### Point defects in crystals that contain silicon: calculated maximum gap near the Fermi level, change in volume per atom and distance to the site's neighbours

The table lists maximum gap near the Fermi level, change in volume per atom and distance to the site's neighbours for 8 point defects in crystals that contain silicon. All values were calculated with PBE in VASP 6.6.1.

| crystal | crystal structure | defect | max. gap near the Fermi level (eV) | change in volume (%) | mean distance to neighbours (Å) |
|---|---|---|---|---|---|
| SiGe5N8 | Pm | Sb-doped, cell of 28 atoms | 1.54 | 3.61 | 2.0505 |
| Si | P6_3/mmc | Sb-doped, cell of 36 atoms | 0.43 | 1.49 | 2.5882 |
| SiSnC2 | R3m | Pb-doped, cell of 28 atoms | 1.18 | 3.71 | 2.3051 |
| Si5GeN8 | R-3m | Sb-doped, cell of 28 atoms | 1.87 | 5.42 | 2.0764 |
| Si3N4 | Fd-3m | 16.7% Ce | 1.59 | 16.48 | 2.0765 |
| SiGe | I-4m2 | 16.7% As | 0.35 | 0.33 | 2.5010 |
| SiO2 | rutile | 12.5% F | 3.25 | 12.95 | 2.0330 |
| HfSiO4 | I4_1/amd | Sc-doped, cell of 36 atoms | 5.12 | 0.40 | 2.2376 |

The largest maximum gap near the Fermi level belongs to Sc-doped HfSiO4. The smallest belongs to SiGe with 16.7% As. Where the maximum gap near the Fermi level is larger, the distance to the site's neighbours is usually smaller. Sc-doped HfSiO4 and Sb-doped SiGe5N8 go against the tendency. The maximum gap near the Fermi level is larger for Sc-doped HfSiO4, at 5.12 eV against 1.54 eV. Its distance to the site's neighbours is still larger, at 2.2376 Å against 2.0505 Å.